# Calculated values of minimum direct gap and electron affinity for films with (010) faces

Listed below are the minimum direct gap and electron affinity of 9 films with (010) faces, as calculated with rev-vdW-DF2 in VASP. The geometries used here had been obtained beforehand by relaxation with PBEsol.

```
crystal,crystal structure,film,minimum direct gap (eV),electron affinity (eV)
Si2GeN4(010),P2_1/m,4.4 Å,0.8,5.433
Al4AsP3(010),Cm,7.8 Å,1.5,4.523
Ge4Sn2Te3Se3(010),Cm,12.5 Å,0.6,4.297
Ge3TeSeS(010),Cm,7.9 Å,0.9,4.257
HfTiO4(010),P2_12_12,10.1 Å,2.8,4.172
CdAs(010),Pbca,7.8 Å,0.6,4.123
Ba2LaSbO6(010),C2/m,6.1 Å,1.6,3.139
Y2ScGaN4(010),Cm,8.1 Å,0.6,3.103
ScInN2(010),Pmmn,9.1 Å,1.8,3.026
```

A clear correlation between electron affinity and minimum direct gap is not found in the present data.